Below are 9 strontium-doped crystals with their substitution energy, distance to the site's neighbours and change in volume per atom, calculated with PBE using VASP.

| crystal | crystal structure | defect | substitution energy (eV) | mean distance to neighbours (Å) | change in volume (%) |
|---|---|---|---|---|---|
| YGa5Co | P4/mmm | Sr-doped, cell of 28 atoms | 1.51 | 3.0522 | 2.1 |
| YSb | rock salt | Sr-doped, cell of 32 atoms | 0.74 | 3.1998 | 1.3 |
| La3Y | P6_3/mmc | Sr-doped, cell of 24 atoms | 0.41 | 3.8411 | 1.8 |
| La3Si2 | P4/mbm | Sr-doped, cell of 30 atoms | 0.30 | 3.2772 | 0.5 |
| BaNaPdH3 | P6_3/mmc | Sr-doped, cell of 36 atoms | -0.02 | 2.5789 | 1.8 |
| BaTaO3 | cubic perovskite | Sr-doped, cell of 40 atoms | -0.04 | 2.8835 | -0.6 |
| Ba5Si3 | P4/ncc | Sr-doped, cell of 32 atoms | -0.13 | 3.7394 | -0.7 |
| Ca4AlBi | P4mm | Sr-doped, cell of 24 atoms | -0.16 | 3.5437 | 1.2 |
| BaCaNb2O6 | P4mm | Sr-doped, cell of 40 atoms | -0.42 | 2.7850 | 0.1 |

Sorting by distance to the site's neighbours leaves the substitution energy scattered without a visible pattern.

Each defect is neutral, and any atom that is added or removed comes from or goes to the pure element.